Calculated lattice parameter c and band gap of crystals of space group R3 that contain oxygen

For 11 crystals of space group R3 that contain oxygen, we report the lattice parameter c and band gap as obtained from calculations with r2SCAN+D3(BJ)-ATM, run in the unnamed code.

| crystal | c (Å) | band gap (eV) |
|---|---|---|
| YGa3O6 | 13.652 | 3.7 |
| YAl3O6 | 13.151 | 5.9 |
| SrCaTi2O6 | 15.307 | 4.1 |
| Sc3GaO6 | 14.708 | 4.9 |
| HfZn2SnO6 | 14.042 | 3.1 |
| HfZn2SiO6 | 13.458 | 4.2 |
| Y3AlO6 | 14.177 | 5.3 |
| LiTa2AgO6 | 13.825 | 2.8 |
| KLiTa2O6 | 13.873 | 3.5 |
| Ti2AlCuO6 | 13.430 | 1.1 |
| YAlGaInO6 | 13.220 | 3.5 |

No clear trend connects the band gap with the lattice parameter c here. Averaged over the 4 crystals that contain yttrium, the band gap is 4.6 eV. For the remaining crystals the mean is 3.4 eV.